Computed values of densities of states near the Fermi level for crystals that contain magnesium

Calculated values of the densities of states near the Fermi level are given below for 10 crystals that contain magnesium. They were obtained with PBE, using GPAW 26.7.0. The column of mean atomic masses is derived from the formulae and does not depend on the calculations.

| crystal | structure | DOS within 0.2 eV of the Fermi level (states/eV per atom) | mean atomic mass (u) |
|---|---|---|---|
| Mg2SbBr | R-3m | 0.062 | 63 |
| Mg2Sn | antifluorite | 0.086 | 56 |
| MgHg2 | I4/mmm | 0.279 | 142 |
| MgAg4Ge | P-6m2 | 0.285 | 88 |
| Y2MgGe2 | P4/mbm | 0.287 | 69 |
| Mg2Ni3P | R-3m | 0.522 | 43 |
| MgW | Cmmm | 0.591 | 104 |
| MgCu2SnS4 | P-3m1 | 0.673 | 50 |
| MgPdF4 | Cmmm | 0.889 | 34 |
| Y4MgScRu2 | R-3m | 1.008 | 78 |

When the entries are compared, no systematic connection is found between the density of states near the Fermi level and the mean atomic mass. Among the crystals listed, Y4MgScRu2 has the highest density of states near the Fermi level, at 1.008 states/eV per atom, whereas the lowest density of states near the Fermi level, 0.062 states/eV per atom, belongs to Mg2SbBr.